# Minimum direct gaps calculated for crystals that contain magnesium

The table contains 6 crystals that contain magnesium together with their minimum direct gaps, which were calculated with PBEsol+D3(BJ) in SIESTA. The atomic positions and cell shapes came from an earlier relaxation with PBE. The mean atomic mass followed from the formula and was therefore not one of the calculated results.

| crystal | structure | mean atomic mass (u) | minimum direct gap (eV) |
|---|---|---|---|
| Mg2ZnO3 | Immm | 27 | 3.2 |
| MgZn3O4 | P3m1 | 36 | 1.2 |
| Mg2SeS | R3m | 40 | 2.6 |
| MgPbO2 | P4/nmm | 66 | 1.8 |
| Mg7Te6Se | R-3m | 72 | 1.1 |
| MgSnAs2 | I-42d | 73 | 0.4 |

When the crystals were compared, those with a larger minimum direct gap mostly had a lower mean atomic mass. This did not hold for Mg2SeS and MgZn3O4. The minimum direct gap of Mg2SeS was larger, 2.6 eV against 1.2 eV, yet its mean atomic mass was higher, 40 u against 36 u. At the top end, the minimum direct gap of Mg2ZnO3 was 3.2 eV. At the bottom end was MgSnAs2, with a minimum direct gap of 0.4 eV.